Calculations with PBE+D3(BJ) in the unnamed plane-wave code give the layer spacing and energy above the bulk of the 15 sheets that contain arsenic collected in the table.

```
crystal,form,layer spacing (Å),energy above the bulk (J/m²)
In2Bi2As3Br3,3 layers,9.87,0.512
Sb4As3Br3,2 layers,9.46,0.377
LuTlAsCl,4 layers,8.12,0.335
Hg2AsI,2 layers,7.65,0.317
As4P3I3,2 layers,7.24,0.386
CaAsTe3,2 layers,7.23,0.310
ZnCuAsBr,2 layers,7.01,0.331
TaAsCl,2 layers,6.96,0.552
As2Se3,2 layers,6.62,0.529
As2O3,2 layers,6.46,0.311
TaAsBr,4 layers,6.31,0.658
TiAsCl,2 layers,5.95,0.449
GeAsSe,3 layers,5.81,0.380
Hg3AsSe3SI,3 layers,4.86,0.462
AsPS3,4 layers,4.72,0.373
```

The layer spacing and the energy above the bulk of these crystals do not appear to be related in any clear way. No crystal in the table exceeds TaAsBr in energy above the bulk, which reaches 0.658 J/m² there, and none falls below CaAsTe3, at 0.310 J/m².